# Density and mean nearest-neighbour distance in crystals that contain antimony

Using PET-OMAD-S as implemented in UPET, the density and mean nearest-neighbour distance were computed for 10 crystals that contain antimony. The table summarizes these values. The mean atomic mass is derived from the composition given by the formula, not from any calculation.

| crystal | structure | density (g/cm³) | mean atomic mass (u) | mean nearest-neighbour distance (Å) |
|---|---|---|---|---|
| MgSb2O6 | C2/m | 5.4 | 40.42 | 1.9480 |
| SbO2 | C2/c | 6.6 | 51.25 | 2.0101 |
| Al12Sb3As8P | Cm | 3.8 | 54.98 | 2.4657 |
| Ta3SbO10 | Pmm2 | 7.1 | 58.90 | 1.9323 |
| Al4Sb3P | Cm | 3.9 | 63.02 | 2.5241 |
| AlGaIn2SbAs3 | Pmm2 | 5.2 | 84.11 | 2.5439 |
| Y4Sb3P | Pm-3m | 5.8 | 93.98 | 3.0004 |
| TiSb2 | I4/mcm | 7.7 | 97.13 | 2.8768 |
| Nb2Cd3Sb3P | R3m | 6.5 | 102.14 | 2.5287 |
| GaIn2Sb3 | Cc | 5.7 | 110.77 | 2.7031 |

The mean nearest-neighbour distance ranges from 1.9323 Å for Ta3SbO10 to 3.0004 Å for Y4Sb3P. As a rule, though not without exceptions, the crystals whose mean nearest-neighbour distance is larger are also those whose mean atomic mass is higher. Not every pair follows this rule. With 2.0101 Å against 1.9323 Å, SbO2 has a larger mean nearest-neighbour distance than Ta3SbO10, but its mean atomic mass is lower: 51.25 u compared with 58.90 u. Y4Sb3P also departs from the tendency. Its mean nearest-neighbour distance of 3.0004 Å is larger than the 2.5287 Å of Nb2Cd3Sb3P, yet its mean atomic mass, 93.98 u, is lower than that of Nb2Cd3Sb3P, which is 102.14 u. A similar mean nearest-neighbour distance does not guarantee a similar mean atomic mass. For Al4Sb3P the two values are 2.5241 Å and 63.02 u, and for Nb2Cd3Sb3P they are 2.5287 Å and 102.14 u.